This page collects calculated change in volume per atom, gap between filled and empty levels and substitution energy for 13 point defects in crystals that contain hydrogen. The calculations used r2SCAN as implemented in the unnamed plane-wave code.

```json
[
  {"crystal": "AlHO2", "crystal structure": "Pa-3", "defect": "F-doped, cell of 32 atoms", "change in volume (%)": 7.1, "gap between filled and empty levels (eV)": 0.727, "substitution energy (eV)": 3.22},
  {"crystal": "CsPH2O4", "crystal structure": "P2_1/m", "defect": "Si-doped, cell of 32 atoms", "change in volume (%)": 4.7, "gap between filled and empty levels (eV)": 0.000, "substitution energy (eV)": 1.01},
  {"crystal": "ZnH4SeN2", "crystal structure": "P2_1", "defect": "Cd-doped, cell of 32 atoms", "change in volume (%)": 3.8, "gap between filled and empty levels (eV)": 2.746, "substitution energy (eV)": 0.39},
  {"crystal": "MnNiHO3", "crystal structure": "Cmc2_1", "defect": "Au-doped, cell of 24 atoms", "change in volume (%)": 2.9, "gap between filled and empty levels (eV)": 1.361, "substitution energy (eV)": 5.07},
  {"crystal": "InHO2", "crystal structure": "Pmn2_1", "defect": "F-doped, cell of 32 atoms", "change in volume (%)": 2.8, "gap between filled and empty levels (eV)": 0.000, "substitution energy (eV)": 0.07},
  {"crystal": "KCuH3", "crystal structure": "I4/mcm", "defect": "Rb-doped, cell of 40 atoms", "change in volume (%)": 1.7, "gap between filled and empty levels (eV)": 0.000, "substitution energy (eV)": 0.16},
  {"crystal": "RbGaSbH", "crystal structure": "P3m1", "defect": "Bi-doped, cell of 36 atoms", "change in volume (%)": 0.6, "gap between filled and empty levels (eV)": 0.916, "substitution energy (eV)": 0.35},
  {"crystal": "Ba3SrH6Se12N2", "crystal structure": "P-6", "defect": "P-doped, cell of 24 atoms", "change in volume (%)": 0.0, "gap between filled and empty levels (eV)": 0.378, "substitution energy (eV)": 0.62},
  {"crystal": "CsCaH3", "crystal structure": "R-3m", "defect": "Y-doped, −1% biaxial strain in the (111) plane, cell of 35 atoms", "change in volume (%)": -0.3, "gap between filled and empty levels (eV)": 0.000, "substitution energy (eV)": 0.99},
  {"crystal": "Li4HN", "crystal structure": "I4_1/a", "defect": "O-doped, cell of 24 atoms", "change in volume (%)": -0.5, "gap between filled and empty levels (eV)": 0.000, "substitution energy (eV)": -2.31},
  {"crystal": "SrHBr", "crystal structure": "P4/nmm", "defect": "Cl-doped, cell of 48 atoms", "change in volume (%)": -0.6, "gap between filled and empty levels (eV)": 4.290, "substitution energy (eV)": -0.39},
  {"crystal": "LiH", "crystal structure": "rock salt", "defect": "Mn-doped, cell of 54 atoms", "change in volume (%)": -1.9, "gap between filled and empty levels (eV)": 1.413, "substitution energy (eV)": 1.85},
  {"crystal": "MnHO2", "crystal structure": "P2_1/c", "defect": "N-doped, cell of 32 atoms", "change in volume (%)": -1.9, "gap between filled and empty levels (eV)": 0.633, "substitution energy (eV)": 3.25}
]
```

No clear trend connects the change in volume per atom with the substitution energy here. The mean change in volume per atom is 3.1 % for the 5 crystals that contain oxygen and 0.3 % for all others. Energies of the neutral defects here are computed for atoms taken from or given to the pure elements.